Data for crystals of three elements: formation energy and volume per atom

The table below lists the formation energy and volume per atom of 6 crystals of three elements, as calculated with LDA in VASP 6.6.1. The mean atomic mass is determined by the formula alone and does not come from the calculations.

```
crystal	mean atomic mass (u)	formation energy (eV/atom)	volume per atom (Å³)
In3Sb2As (I-4m2)	110	-0.1061	31.57
Ga4InAs5 (R3m)	77	-0.2756	23.16
TiTaAl4 (P2/m)	56	-0.3589	15.34
ZrTi7Si8 (Pmmm)	41	-0.6165	14.25
ZnCu2O4 (I4_1/amd)	37	-1.0074	10.40
Y2CF (R-3m)	52	-1.7330	15.13
```

The smallest volume per atom is obtained for ZnCu2O4, with 10.40 Å³, and the largest for In3Sb2As, with 31.57 Å³. When the crystals are sorted by volume per atom, they stand in exactly the same order as when sorted by mean atomic mass.